Crystals of space group P3m1: mean nearest-neighbour distance, elastic constant C12 and elastic constant C13

Each row of the table belongs to one of 13 crystals of space group P3m1 and shows its mean nearest-neighbour distance, elastic constant C12 and elastic constant C13, as UPET calculates them with PET-OMat-S.

| crystal | mean nearest-neighbour distance (Å) | C12 (GPa) | C13 (GPa) |
|---|---|---|---|
| AlGa2In3As6 | 2.5497 | 36 | 25.3 |
| AlWN2 | 1.9099 | 185 | 149.6 |
| Co2NiPt | 2.4906 | 152 | 122.0 |
| Cd5HgTeSe5 | 2.7055 | 34 | 27.6 |
| Co2RhRu | 2.5164 | 145 | 123.8 |
| AlCoAg | 2.5398 | 90 | 66.0 |
| Ni5Pd3Si2Ge2 | 2.4010 | 179 | 115.2 |
| Mg6Cd2Se3S5 | 2.5079 | 41 | 34.2 |
| CuAgAuSn | 2.6361 | 81 | 63.9 |
| HfWSi | 2.5479 | 99 | 123.0 |
| TiV2MoN4 | 2.0935 | 145 | 169.4 |
| V2CoNi2Si4 | 2.3471 | 133 | 128.2 |
| Al4GaInSb6 | 2.7063 | 28 | 22.9 |

As a rule, the mean nearest-neighbour distance is smaller where the elastic constant C12 is higher. The tendency does not hold for HfWSi and Mg6Cd2Se3S5. Although HfWSi has a higher elastic constant C12 (99 GPa against 41 GPa), its mean nearest-neighbour distance is larger than that of Mg6Cd2Se3S5 (2.5479 Å against 2.5079 Å). The smallest mean nearest-neighbour distance belongs to AlWN2 (1.9099 Å), the largest mean nearest-neighbour distance to Al4GaInSb6 (2.7063 Å).